The table below lists the work function and density of states near the Fermi level of 12 films that contain silicon, all calculated with r2SCAN in VASP. Before these calculations, all structures were relaxed with PBEsol.

```
crystal        crystal structure                    film  work function (eV)  DOS within 0.2 eV of the Fermi level (states/eV per atom)
Pd2SiGe(100)              Pmn2_1                   3.5 Å               4.795                                                      0.411
NbSi2(0001)               P6_422                  13.1 Å               4.020                                                      0.595
WMoSi4(001)             I4_1/amd                   7.8 Å               4.570                                                      0.357
HfTiSi(001)                 Cmcm                  10.7 Å               3.876                                                      1.113
Si3C(100)                 Pmn2_1                   5.0 Å               4.609                                                      0.170
NiSi2(111)                     –  9 Å, Si at the surface               4.567                                                      0.269
Ta2WSi6(001)                C222                   6.5 Å               4.025                                                      0.725
CoNi2Si3(001)                  –  8 Å, Co at the surface               4.547                                                      0.402
ZrRuSi2(010)              Pmc2_1                   7.1 Å               2.929                                                      0.696
TiNiSi2(100)              Pmn2_1                   3.8 Å               4.556                                                      0.522
Ti2VSi3(010)                Amm2                   5.6 Å               4.590                                                      0.688
TiPtSi2(010)              Pmn2_1                  10.9 Å               4.135                                                      0.448
```

At one end of the range stands HfTiSi(001), whose density of states near the Fermi level of 1.113 states/eV per atom is the highest in the table, and at the other end Si3C(100), with 0.170 states/eV per atom. There is a general tendency for the work function to be smaller in crystals whose density of states near the Fermi level is higher. The tendency does not hold for every pair. Ti2VSi3(010) has the higher density of states near the Fermi level (0.688 states/eV per atom against 0.402 states/eV per atom for CoNi2Si3(001)), yet its work function of 4.590 eV is larger than that of CoNi2Si3(001), at 4.547 eV. A mean density of states near the Fermi level of 0.693 states/eV per atom is found for the 4 crystals that contain titanium, against 0.453 states/eV per atom for all other entries. Although the density of states near the Fermi level of ZrRuSi2(010) (0.696 states/eV per atom) is almost equal to that of Ti2VSi3(010) (0.688 states/eV per atom), their work functions differ markedly, at 2.929 eV and 4.590 eV.